# Maximum zone-centre phonon frequency without LO shift and Grüneisen parameter of crystals that contain germanium

We calculated the maximum zone-centre phonon frequency without LO shift and Grüneisen parameter of 13 crystals that contain germanium with PBEsol, using Quantum ESPRESSO 7.5, and collect the values below.

```
crystal,structure,"max. phonon at Γ, no LO shift (cm⁻¹)",Grüneisen parameter at 300 K
LiInGe,half-Heusler,259.88,1.3
MoSiGe,I4mm,363.08,1.8
MgGeN2,R3m,821.88,0.9
Hf3Ge,Pm-3n,219.17,1.8
PtGe2,fluorite,172.76,2.0
HfGeO4,I4_1/a,773.10,1.0
CdGeN2,R3m,814.41,0.9
SiGe,P-6m2,463.62,0.5
SrAg2Ge2,I4/mmm,228.20,1.9
Mg2Ge,antifluorite,253.12,1.4
NaAlGe,half-Heusler,268.70,1.4
LiAlGe,half-Heusler,337.99,1.2
GeSnO4,I4_1md,798.50,1.2
```

The Grüneisen parameter is largest for PtGe2 at 2.0 and smallest for SiGe at 0.5. Crystals with a higher maximum zone-centre phonon frequency without LO shift mostly have a smaller Grüneisen parameter. MoSiGe and LiInGe go against this tendency. MoSiGe has the higher maximum zone-centre phonon frequency without LO shift (363.08 cm⁻¹ against 259.88 cm⁻¹), yet its Grüneisen parameter, 1.8, is larger than that of LiInGe, 1.3.